### Calculated cohesive energies of crystals that contain magnesium

Calculated with r2SCAN in VASP, the cohesive energies of 17 crystals that contain magnesium are summarized in the following table. Unlike the other columns, the mean atomic mass is obtained from the formula rather than from the calculations.

```
crystal	structure	cohesive energy (eV/atom)	mean atomic mass (u)
CaMgC4	Cmmm	5.6	19
SrMgC4	Cmmm	5.5	27
MgCN2	R-3m	5.5	16
Ca2MgO3	P-3m1	5.5	25
MgBeC4	Cmmm	5.4	14
MgC2	P4_2/mnm	5.3	16
MgC2	C2/m	5.3	16
SrMg2O3	Immm	5.2	31
Mg2SiGeN4	I-4	4.9	26
MgSb2O6	C2/m	4.4	40
Mg2AsN3	Cmc2_1	4.1	28
MgS	NiAs type	4.0	28
MgSe	wurtzite	3.6	52
MgSe	NiAs type	3.6	52
MgInAsSe	R3m	3.3	73
MgTe	NiAs type	3.0	76
MgCdTe2	P-3m1	2.5	98
```

CaMgC4 shows the highest cohesive energy in the set, 5.6 eV/atom, and MgCdTe2 the lowest, 2.5 eV/atom. Across the table, cohesive energy and mean atomic mass broadly move in opposite directions. Exceptions do occur. CaMgC4 has a higher cohesive energy than MgBeC4 (5.6 eV/atom against 5.4 eV/atom), yet its mean atomic mass is higher (19 u against 14 u). Likewise, SrMgC4 shows a higher cohesive energy than MgC2 (P4_2/mnm) (5.5 eV/atom and 5.3 eV/atom, respectively) but a mean atomic mass that is higher (27 u against 16 u). The cohesive energy drops steadily down the group: MgS 4.0 eV/atom, MgSe (NiAs type) 3.6 eV/atom, MgTe 3.0 eV/atom.